# Crystals that contain cobalt, calculated degree of spin polarisation near the Fermi level and density of states near the Fermi level

The table lists degree of spin polarisation near the Fermi level and density of states near the Fermi level for 9 crystals that contain cobalt, calculated with TPSS in VASP. Geometries come from a prior relaxation with r2SCAN. Mean atomic masses follow from the formulas, not from the calculations.

```
crystal              mean atomic mass (u)  degree of spin polarisation (%)  DOS within 0.2 eV of the Fermi level (states/eV per atom)
Y3CoO6 (P-62m)                      42.16                             84.5                                                      0.571
La2TiCoO6 (Fm-3m)                   48.06                             78.8                                                      0.511
Ba2CoWO6 (Fm-3m)                    61.34                            100.0                                                      0.489
CoWPb2O6 (Fm-3m)                    75.32                            100.0                                                      0.458
CoCu2Sn (Heusler)                   76.18                             49.4                                                      0.655
Co4PtGe (P-6m2)                     83.91                             57.3                                                      1.156
CoNi2Ir3Si3 (P3m1)                  93.03                             18.2                                                      0.656
CoNi2Pt3Si3 (I-4m2)                 93.98                             11.7                                                      0.725
In2Co3Bi2 (C2/m)                   117.77                             27.8                                                      0.712
```

Mean degree of spin polarisation near the Fermi level: 90.8 % for the 4 crystals that contain oxygen, 32.9 % for the rest. Crystals with a higher degree of spin polarisation near the Fermi level mostly have a lower mean atomic mass. CoWPb2O6 is an exception: its degree of spin polarisation near the Fermi level is higher than that of La2TiCoO6 (100.0 % against 78.8 %), yet its mean atomic mass is higher (75.32 u against 48.06 u).